# Summary of calculated Drude plasma energy, density and c-axis product of resistivity and mean free path in crystals of space group I4/mmm

We calculated the Drude plasma energy, density and c-axis product of resistivity and mean free path of 10 crystals of space group I4/mmm with r2SCAN, using the unnamed code, and collect the results here. The mean atomic mass is included for reference and follows from the formula, not from any calculation.

```
crystal   Drude plasma energy (eV)  density (g/cm³)  c-axis product of resistivity and mean free path (×10⁻¹⁶ Ω m²)  mean atomic mass (u)
W3Mo2                          7.6           15.631                                                           8.099                148.68
Ta2AgRu                        5.7           14.546                                                           9.294                142.71
NbPd2                          4.3           10.644                                                          11.087                101.92
TiTa2C3                        6.8           11.403                                                           8.533                 74.30
SrCu2Ge2                       5.9            6.489                                                          10.291                 71.99
Ti2In                          3.9            6.266                                                          16.796                 70.18
TiGa3                          4.8            6.911                                                          15.230                 64.26
CaPd2Si2                       5.4            5.909                                                          11.516                 61.82
Cu3Si                          7.2            7.832                                                          10.026                 54.68
Ti3CN2                         6.2            5.248                                                          12.860                 30.60
```

In this table, Ti2In has the largest c-axis product of resistivity and mean free path, at 16.796 ×10⁻¹⁶ Ω m², and W3Mo2 the smallest, at 8.099 ×10⁻¹⁶ Ω m². The density and the c-axis product of resistivity and mean free path tend to move in opposite directions, so a higher density usually comes with a smaller c-axis product of resistivity and mean free path. One exception is Ti2In, with a density of 6.266 g/cm³ and a c-axis product of resistivity and mean free path of 16.796 ×10⁻¹⁶ Ω m², compared with Ti3CN2, with a density of 5.248 g/cm³ and a c-axis product of resistivity and mean free path of 12.860 ×10⁻¹⁶ Ω m². Its density is higher, but its c-axis product of resistivity and mean free path is larger.